This table gathers 8 crystals that contain barium and gives the longitudinal speed of sound and elastic constant C12 of each, as PBE predicts them in the unnamed plane-wave code.

| crystal | longitudinal speed of sound (km/s) | C12 (GPa) |
|---|---|---|
| BaSrHfTiO6 (F-43m) | 6.596 | 92 |
| BaSc4Si3 (P4/mmm) | 5.589 | 46 |
| Ba3V2O7 (I4/mmm) | 5.561 | 85 |
| Ba2TiPbO6 (P4mm) | 5.191 | 70 |
| BaSi2 (P4_332) | 4.820 | 37 |
| BaAl4Si3 (P4/mmm) | 4.564 | 34 |
| KBa4Sb3O (I4/mcm) | 3.123 | 11 |
| KBa4Bi3O (I4/mcm) | 2.713 | 10 |

Where the longitudinal speed of sound is higher, the elastic constant C12 tends to be higher too. Compare BaSc4Si3 with Ba3V2O7. The longitudinal speed of sound is higher for BaSc4Si3, 5.589 km/s against 5.561 km/s, and still the elastic constant C12 of BaSc4Si3 is lower: 46 GPa against 85 GPa. Between KBa4Bi3O, at 10 GPa, and BaSrHfTiO6, at 92 GPa, lie the elastic constants C12 of all the other crystals. Similar longitudinal speeds of sound do not guarantee similar elastic constants C12. BaSc4Si3 has 5.589 km/s and 46 GPa, while Ba3V2O7 has 5.561 km/s and 85 GPa.